# Table: elastic constant C12, elastic constant C11, Poisson's ratio and Young's modulus for crystals that contain selenium

Each row of the table is one of 11 crystals that contain selenium. The elastic constant C12, elastic constant C11, Poisson's ratio and Young's modulus are given for each. The calculations used optB88-vdW and were run in CP2K 2026.2.

| crystal | structure | C12 (GPa) | C11 (GPa) | Poisson's ratio | Young's modulus (GPa) |
|---|---|---|---|---|---|
| LiInSe2 | P-4m2 | 16.0 | 68 | 0.32 | 39 |
| ReSeS | R3m | 12.5 | 89 | 0.30 | 52 |
| NbWTe2Se2 | P3m1 | 36.0 | 128 | 0.28 | 53 |
| InSe | R3m | 19.2 | 61 | 0.28 | 35 |
| BiSbTeSe2 | R3m | 23.0 | 74 | 0.25 | 51 |
| MoTeSe | P6_3mc | 37.6 | 137 | 0.24 | 66 |
| TiSe2 | CdI2 type | 25.9 | 109 | 0.24 | 55 |
| SiSeS | P3m1 | 41.5 | 167 | 0.24 | 69 |
| TiSeS | P3m1 | 29.3 | 124 | 0.23 | 62 |
| ZrSe2 | CdI2 type | 24.0 | 111 | 0.23 | 55 |
| Hf3SeS5 | R3 | 28.4 | 148 | 0.23 | 68 |

In this set, SiSeS has the highest elastic constant C11: 167 GPa. InSe lies at the other end, with 61 GPa. There is a trend here. As the Young's modulus goes up, the elastic constant C11 tends to go up too. Expect some exceptions. The trend does not hold for every pair. Compare TiSe2 with NbWTe2Se2. The Young's modulus of TiSe2 is 55 GPa, that of NbWTe2Se2 is 53 GPa. But the elastic constant C11 of TiSe2 is lower, at 109 GPa against 128 GPa. The mean elastic constant C11 is 132 GPa for the 4 crystals that contain sulfur. It is 98 GPa for the others in the table.